Using FLEUR MaX-R8.1 with LDA, I obtained density of states near the Fermi level and Fermi velocity for 15 crystals of space group R-3m. These are listed in the table. The geometries had been relaxed with r2SCAN+D3(BJ) before I ran these calculations. The column with the mean atomic mass comes from the formulas, not from the calculations.

```
crystal  mean atomic mass (u)  DOS within 0.2 eV of the Fermi level (states/eV per atom)  mean Fermi velocity (×10⁵ m/s)
HfTe2                  144.56                                                      0.273                             4.6
TaSe2                  112.96                                                      0.563                             4.8
Ba2P                   101.88                                                      0.668                             2.9
Ba2N                    96.22                                                      0.667                             2.8
TaS2                    81.69                                                      0.536                             5.0
GeSe2                   76.86                                                      0.442                             3.5
AlSb                    74.37                                                      0.455                            10.5
Mo2N                    68.64                                                      0.572                             4.1
Sr2N                    63.08                                                      0.328                             4.6
YCl                     62.18                                                      1.754                             0.9
NbS2                    52.34                                                      0.626                             4.3
CuS2                    42.56                                                      0.602                             5.4
Ca2P                    37.04                                                      0.639                             2.8
CuO2                    31.85                                                      0.907                             2.3
Ca2N                    31.39                                                      0.305                             4.5
```

The largest value of density of states near the Fermi level in this set, 1.754 states/eV per atom, is that of YCl. The smallest, 0.273 states/eV per atom, is that of HfTe2. The density of states near the Fermi level and the Fermi velocity tend to move in opposite directions: a higher density of states near the Fermi level usually comes with a lower Fermi velocity. An exception is CuS2: its density of states near the Fermi level (0.602 states/eV per atom) is higher than that of GeSe2 (0.442 states/eV per atom), yet its Fermi velocity (5.4 ×10⁵ m/s) is higher than that of GeSe2 (3.5 ×10⁵ m/s). For the series Ca2N 0.305 states/eV per atom, Sr2N 0.328 states/eV per atom, Ba2N 0.667 states/eV per atom, in which one element moves down its group, I find that the density of states near the Fermi level increases steadily.